Computed electron affinity and band gap of films with (100) faces that contain sulfur

Recorded below are the electron affinity and band gap of 21 films with (100) faces that contain sulfur. Every value was calculated with PBEsol using Quantum ESPRESSO 7.5.

| crystal | crystal structure | film | electron affinity (eV) | band gap (eV) |
|---|---|---|---|---|
| ZnCd2Hg2S5(100) | Imm2 | 6.1 Å | 4.46 | 1.19 |
| Cd2HgSe2S(100) | Imm2 | 8.5 Å | 4.59 | 1.05 |
| Zn5TeSe2S2(100) | Imm2 | 6.0 Å | 3.77 | 1.41 |
| Y10S2O13(100) | – | 11 Å, S at the surface | 3.18 | 2.21 |
| In2CuPS2(100) | I-4m2 | 4.0 Å | 4.23 | 0.83 |
| Zn2SeS(100) | Pmn2_1 | 5.8 Å | 3.52 | 2.53 |
| Mg4CdS5(100) | I-4m2 | 4.0 Å | 3.37 | 2.90 |
| Ag2GeS3(100) | Cmc2_1 | 5.8 Å | 4.21 | 1.49 |
| MgZn2S3(100) | I-4m2 | 7.7 Å | 3.57 | 2.66 |
| CuAgS(100) | Cmcm | 7.8 Å | 4.10 | 1.43 |
| VBS4(100) | I-4 | 5.1 Å | 5.45 | 0.43 |
| Sr2SO3(100) | – | 10 Å, S at the surface | 3.39 | 1.79 |
| BaZrS3(100) | Pnma | 14.2 Å | 4.81 | 1.15 |
| Pb4TeSeS2(100) | C2/m | 21.1 Å | 4.62 | 0.53 |
| Ti4SO7(100) | – | 12 Å, S at the surface | 5.44 | 1.50 |
| Bi2SO2(100) | I4/mmm | 3.8 Å | 3.38 | 1.63 |
| RbAuS(100) | Cmcm | 6.6 Å | 2.45 | 1.99 |
| CuAgAs2S2(100) | Pmn2_1 | 5.7 Å | 4.00 | 1.01 |
| Zn4CdSe4S(100) | Imm2 | 4.0 Å | 3.48 | 2.34 |
| MgCd4Se4S(100) | Imm2 | 8.5 Å | 4.28 | 1.52 |
| GaCu2BS4(100) | I-4 | 7.6 Å | 4.17 | 1.23 |

- Of the crystals in the table, VBS4(100) has the largest electron affinity, at 5.45 eV, and RbAuS(100) the smallest, at 2.45 eV.
- Sorting the table by electron affinity shows the band gap decreasing for the most part.
- The tendency fails for Ti4SO7(100) relative to CuAgAs2S2(100): the electron affinity is larger for Ti4SO7(100) (5.44 eV, as against 4.00 eV), whereas the band gap is larger (1.50 eV, as against 1.01 eV).
- MgZn2S3(100) and Bi2SO2(100) likewise depart from the tendency. With 3.57 eV against 3.38 eV, MgZn2S3(100) has the larger electron affinity, but its band gap (2.66 eV) is larger than that of Bi2SO2(100) (1.63 eV).
- Similar values of electron affinity need not imply similar values of band gap: Mg4CdS5(100) and Sr2SO3(100) have 3.37 eV and 3.39 eV, but 2.90 eV and 1.79 eV.